Computed ionisation energy and minimum direct gap of films with (001) faces

The ionisation energy and minimum direct gap shown here for 11 films with (001) faces come from HSE06@PBE calculations run in GPAW. All calculations start from structures relaxed with r2SCAN.

| crystal | crystal structure | film | ionisation energy (eV) | minimum direct gap (eV) |
|---|---|---|---|---|
| Cs3HF2(001) | Immm | 12.8 Å | 3.91 | 3.92 |
| SiGe2(001) | C2/c | 16.2 Å, H-capped | 4.75 | 1.39 |
| PbTe(001) | rock salt | 9.7 Å | 4.80 | 1.23 |
| RbBSe3(001) | P2_1/c | 8.9 Å | 5.20 | 2.71 |
| InCl(001) | Cmcm | 11.2 Å | 5.46 | 2.49 |
| BaO2(001) | I4/mmm | 13.5 Å | 5.73 | 4.05 |
| AgCl(001) | rock salt | 13.6 Å | 6.59 | 3.86 |
| RbCl(001) | rock salt | 16.7 Å | 7.03 | 6.03 |
| LiBr(001) | rock salt | 13.8 Å | 7.40 | 6.01 |
| SiGeO4(001) | C2 | 19.0 Å | 9.49 | 5.07 |
| NaBF4(001) | Cmcm | 10.3 Å | 11.12 | 10.32 |

In most cases, the crystals whose ionisation energy is higher also have a larger minimum direct gap. Not every pair follows this. For InCl(001), the ionisation energy is higher than for Cs3HF2(001) (5.46 eV against 3.91 eV), but the minimum direct gap is smaller (2.49 eV against 3.92 eV). A further exception is SiGeO4(001): its ionisation energy of 9.49 eV is higher than the 7.03 eV of RbCl(001), yet its minimum direct gap, 5.07 eV, is smaller than that of RbCl(001) (6.03 eV). Ionisation energy ranges from 3.91 eV for Cs3HF2(001) to 11.12 eV for NaBF4(001).